Listed below are 9 crystals that contain copper together with their minimum direct gap, mean nearest-neighbour distance and density. These quantities were computed with rev-vdW-DF2, and the calculations were run in CP2K. The mean atomic mass given in the table is not a result of the calculations. It follows directly from the chemical formula.

```
crystal,structure,mean atomic mass (u),minimum direct gap (eV),mean nearest-neighbour distance (Å),density (g/cm³)
K2CuSbCl6,Fm-3m,47.6,1.55,2.720,2.904
CuCSN,R3m,30.4,2.33,1.481,2.939
Cs2AlCuCl6,Fm-3m,56.9,0.39,2.640,3.792
CuBS2,I-42d,34.6,1.72,2.032,4.051
Cs2CuBiCl6,Fm-3m,75.1,1.54,2.775,4.262
KCuTe,P6_3/mmc,76.7,0.47,2.929,4.406
Li2CuSb,F-43m,49.8,0.70,2.755,5.139
SrCuTeF,P4/nmm,74.4,1.48,2.605,5.919
Cu2O,Pn-3m,47.7,0.44,1.862,5.979
```

A larger mean nearest-neighbour distance is, for the most part, accompanied by a higher mean atomic mass. A counterexample is provided by K2CuSbCl6 and SrCuTeF. With a mean nearest-neighbour distance of 2.720 Å, K2CuSbCl6 exceeds the 2.605 Å of SrCuTeF in this respect, yet its mean atomic mass is lower: 47.6 u, as opposed to 74.4 u for SrCuTeF. Of all the entries, KCuTe shows the largest mean nearest-neighbour distance (2.929 Å), while CuCSN shows the smallest mean nearest-neighbour distance (1.481 Å). The crystals Cs2CuBiCl6 and Li2CuSb are almost equal in mean nearest-neighbour distance (2.775 Å and 2.755 Å) but distinctly different in mean atomic mass (75.1 u and 49.8 u).